**Fermi velocity and lattice parameter c in crystals of the WC type**

This table covers 9 crystals of the WC type. Its columns give the Fermi velocity and lattice parameter c. The numbers come from rVV10 calculations run in VASP 6.6.1.

```json
[
  {"crystal": "VMn", "mean Fermi velocity (×10⁵ m/s)": 2.6, "c (Å)": 4.391},
  {"crystal": "WP", "mean Fermi velocity (×10⁵ m/s)": 6.3, "c (Å)": 3.231},
  {"crystal": "FeNi", "mean Fermi velocity (×10⁵ m/s)": 3.1, "c (Å)": 4.147},
  {"crystal": "TiV", "mean Fermi velocity (×10⁵ m/s)": 2.4, "c (Å)": 4.611},
  {"crystal": "VAl", "mean Fermi velocity (×10⁵ m/s)": 3.6, "c (Å)": 4.412},
  {"crystal": "FePd", "mean Fermi velocity (×10⁵ m/s)": 3.2, "c (Å)": 4.357},
  {"crystal": "FePt", "mean Fermi velocity (×10⁵ m/s)": 3.6, "c (Å)": 4.394},
  {"crystal": "BN", "mean Fermi velocity (×10⁵ m/s)": 8.4, "c (Å)": 2.242},
  {"crystal": "HfV", "mean Fermi velocity (×10⁵ m/s)": 2.2, "c (Å)": 4.518}
]
```

The Fermi velocity is highest for BN. Its value is 8.4 ×10⁵ m/s. The Fermi velocity is lowest for HfV. Its value is 2.2 ×10⁵ m/s. There is a tendency in the table. Crystals with a larger lattice parameter c generally show a lower Fermi velocity. It holds for most crystals, but not necessarily for all. Here is one exception. The lattice parameter c of VAl is 4.412 Å, and that of FeNi is 4.147 Å. So VAl has the larger lattice parameter c. But the Fermi velocity of VAl is higher: 3.6 ×10⁵ m/s, compared with 3.1 ×10⁵ m/s for FeNi. Some crystals contain vanadium. There are 4 of them. On average, their Fermi velocity is 2.7 ×10⁵ m/s. For the others, the average is 4.9 ×10⁵ m/s. Consider FeNi 3.1 ×10⁵ m/s, FePd 3.2 ×10⁵ m/s, FePt 3.6 ×10⁵ m/s. From one crystal to the next, one element is replaced by the next heavier one in its group. Each time, the Fermi velocity increases.